Data for crystals of space group Cmcm: calculated bulk modulus, longitudinal speed of sound, transverse speed of sound and mean nearest-neighbour distance

This table collects calculated bulk modulus, longitudinal speed of sound, transverse speed of sound and mean nearest-neighbour distance for 16 crystals of space group Cmcm. The method throughout is PBEsol, and the program is VASP 6.6.1.

| crystal | bulk modulus (GPa) | longitudinal speed of sound (km/s) | transverse speed of sound (km/s) | mean nearest-neighbour distance (Å) |
|---|---|---|---|---|
| BaSn | 31.5 | 3.092 | 1.71 | 3.271 |
| K2AgAs | 22.9 | 3.222 | 1.78 | 2.954 |
| K2CuP | 25.3 | 3.833 | 2.07 | 2.762 |
| HfAl | 123.9 | 4.959 | 2.89 | 2.737 |
| KAuSe | 14.6 | 2.008 | 1.09 | 2.712 |
| K2NiAs2 | 23.7 | 3.342 | 1.89 | 2.710 |
| ZrNi | 150.4 | 5.064 | 2.14 | 2.618 |
| ZrSi2 | 135.4 | 7.389 | 4.54 | 2.566 |
| HfSi2 | 141.6 | 5.827 | 3.53 | 2.554 |
| Ag2Se | 29.1 | 2.359 | 1.13 | 2.533 |
| AgAuS | 39.4 | 2.465 | 1.19 | 2.387 |
| AlWB | 239.5 | 6.462 | 3.80 | 2.160 |
| VAlB | 182.0 | 9.008 | 5.56 | 2.085 |
| MgVO3 | 117.5 | 7.445 | 3.43 | 1.824 |
| GdCN2F | 85.7 | 4.983 | 2.84 | 1.664 |
| MgSO4 | 73.3 | 6.879 | 4.16 | 1.567 |

The transverse speed of sound and the bulk modulus tend to go together here. Where the transverse speed of sound is higher, the bulk modulus is mostly higher as well. Compare MgSO4 with ZrNi: the transverse speed of sound of MgSO4 is higher (4.16 km/s against 2.14 km/s), while its bulk modulus is lower (73.3 GPa against 150.4 GPa). This runs against the tendency.

K2AgAs and Ag2Se likewise go against the tendency. Of the two, K2AgAs has the higher transverse speed of sound (1.78 km/s, compared with 1.13 km/s for Ag2Se), and still its bulk modulus of 22.9 GPa is lower than the 29.1 GPa of Ag2Se. Of the crystals listed, 3 contain aluminium. Their mean bulk modulus is 181.8 GPa, while that of the others is 68.5 GPa. Among these crystals the bulk modulus is highest for AlWB and lowest for KAuSe, with values of 239.5 GPa and 14.6 GPa.